# Calculated Young's modulus and linear thermal expansion coefficient at 300 K of crystals that contain palladium

Listed below are the Young's modulus and linear thermal expansion coefficient at 300 K of 16 crystals that contain palladium, as calculated with PBEsol in VASP 6.6.1. No calculation is required for the mean atomic mass, which is determined by the formula.

| crystal | Young's modulus (GPa) | linear thermal expansion at 300 K (×10⁻⁶/K) | mean atomic mass (u) |
|---|---|---|---|
| LuPd2Pb (Heusler) | 77.24 | 17 | 148.8 |
| Pd2PtTe6 (R-3) | 86.04 | 11 | 130.4 |
| LaPd (Cmcm) | 54.11 | 12 | 122.7 |
| TaPdSi (Pnma) | 237.26 | 8 | 105.2 |
| SrPd2 (cubic Laves) | 101.38 | 13 | 100.2 |
| ScPdSb (half-Heusler) | 133.26 | 10 | 91.0 |
| HfPdRuSi2 (I-4m2) | 231.25 | 8 | 88.4 |
| Mg4Ag3PdSb4 (P-43m) | 75.69 | 15 | 84.5 |
| Ca2CdPd2 (Immm) | 70.60 | 14 | 81.1 |
| Ca2AgPd2 (Immm) | 69.97 | 13 | 80.2 |
| ZrPdSi (Pnma) | 251.73 | 8 | 75.2 |
| Cs3RbPd2C4 (Cm) | 35.29 | 20 | 74.5 |
| CaPd (CsCl type) | 56.58 | 18 | 73.2 |
| SrPd2P2 (I4/mmm) | 147.09 | 15 | 72.5 |
| SrPd2Si2 (I4/mmm) | 123.16 | 14 | 71.3 |
| PdSi (Pnma) | 178.51 | 9 | 67.3 |

The Young's modulus is highest for ZrPdSi (251.73 GPa) and lowest for Cs3RbPd2C4 (35.29 GPa). In most cases, the Young's modulus is lower where the linear thermal expansion coefficient at 300 K is larger.

Counter to the trend, SrPd2P2 shows a Young's modulus of 147.09 GPa, which is higher than the 54.11 GPa found for LaPd, even though SrPd2P2 has the larger linear thermal expansion coefficient at 300 K (15 ×10⁻⁶/K against 12 ×10⁻⁶/K). Likewise, the linear thermal expansion coefficient at 300 K of LuPd2Pb is larger than that of Ca2AgPd2 (17 ×10⁻⁶/K compared with 13 ×10⁻⁶/K), whereas its Young's modulus is higher (77.24 GPa against 69.97 GPa). For the remaining crystals the mean Young's modulus is 82.48 GPa, whereas for the 5 crystals that contain silicon it is 204.38 GPa.